The following table presents the maximum zone-centre phonon frequency without LO shift and band gap of 8 crystals that contain sulfur, as calculated with HSE06 using the unnamed plane-wave code.

| crystal | structure | max. phonon at Γ, no LO shift (cm⁻¹) | band gap (eV) |
|---|---|---|---|
| AlGaCu2S4 | I-4 | 438 | 2.604 |
| GeS2 | I-42d | 411 | 3.785 |
| LiGaSeS | I2_12_12_1 | 355 | 3.660 |
| Al2CuAsS2 | I-4m2 | 461 | 2.024 |
| ZnAg2SnS4 | I-4 | 346 | 1.690 |
| ZrS2 | Fd-3m | 333 | 1.242 |
| ZrS | rock salt | 254 | 0.000 |
| CdPbS2 | P4/mmm | 172 | 0.000 |

A higher maximum zone-centre phonon frequency without LO shift is, for the most part, accompanied by a larger band gap. A counterexample is provided by Al2CuAsS2 and GeS2. With a maximum zone-centre phonon frequency without LO shift of 461 cm⁻¹, Al2CuAsS2 exceeds the 411 cm⁻¹ of GeS2 in this respect, yet its band gap is smaller: 2.024 eV, as opposed to 3.785 eV for GeS2.